Calculations with PBEsol in the unnamed code provide the density and mean nearest-neighbour distance of 15 crystals of space group C2/m that contain tin, which are given in the table below.

```json
[
  {"crystal": "In2Au3Sn", "density (g/cm³)": 12.49, "mean nearest-neighbour distance (Å)": 2.7415},
  {"crystal": "SnPb3", "density (g/cm³)": 10.52, "mean nearest-neighbour distance (Å)": 3.3681},
  {"crystal": "FeRu5Sn6", "density (g/cm³)": 9.24, "mean nearest-neighbour distance (Å)": 2.6512},
  {"crystal": "Co2NiCuSn4", "density (g/cm³)": 8.77, "mean nearest-neighbour distance (Å)": 2.5381},
  {"crystal": "SnPb3Se4", "density (g/cm³)": 7.88, "mean nearest-neighbour distance (Å)": 3.0071},
  {"crystal": "Sn5PbSe6", "density (g/cm³)": 6.62, "mean nearest-neighbour distance (Å)": 2.9634},
  {"crystal": "CaCu2Sn2", "density (g/cm³)": 6.50, "mean nearest-neighbour distance (Å)": 2.6538},
  {"crystal": "ZnSnO3", "density (g/cm³)": 6.31, "mean nearest-neighbour distance (Å)": 1.9573},
  {"crystal": "TiMo2SnSe8", "density (g/cm³)": 6.15, "mean nearest-neighbour distance (Å)": 2.5423},
  {"crystal": "Si3Ge2SnN8", "density (g/cm³)": 5.66, "mean nearest-neighbour distance (Å)": 1.8564},
  {"crystal": "Ge3Sn", "density (g/cm³)": 5.44, "mean nearest-neighbour distance (Å)": 2.5090},
  {"crystal": "Ge4Sn", "density (g/cm³)": 5.42, "mean nearest-neighbour distance (Å)": 2.4907},
  {"crystal": "SiSn", "density (g/cm³)": 4.57, "mean nearest-neighbour distance (Å)": 2.4729},
  {"crystal": "Si2Sn", "density (g/cm³)": 3.99, "mean nearest-neighbour distance (Å)": 2.4223},
  {"crystal": "TiVSn2S8", "density (g/cm³)": 3.91, "mean nearest-neighbour distance (Å)": 2.4158}
]
```

The density ranges from 3.91 g/cm³ for TiVSn2S8 to 12.49 g/cm³ for In2Au3Sn. As the density increases, the mean nearest-neighbour distance mostly increases too. Compare ZnSnO3 with Ge4Sn. The density is higher for ZnSnO3 (6.31 g/cm³, against 5.42 g/cm³), while the mean nearest-neighbour distance of ZnSnO3 is smaller (1.9573 Å, against 2.4907 Å). Comparing FeRu5Sn6 with Sn5PbSe6 yields one more exception: the density is higher for FeRu5Sn6 (9.24 g/cm³) than for Sn5PbSe6 (6.62 g/cm³), but the mean nearest-neighbour distance of FeRu5Sn6 (2.6512 Å) is smaller than that of Sn5PbSe6 (2.9634 Å). Separating the 3 crystals that contain silicon from the others gives mean densities of 4.74 g/cm³ and 7.44 g/cm³, respectively.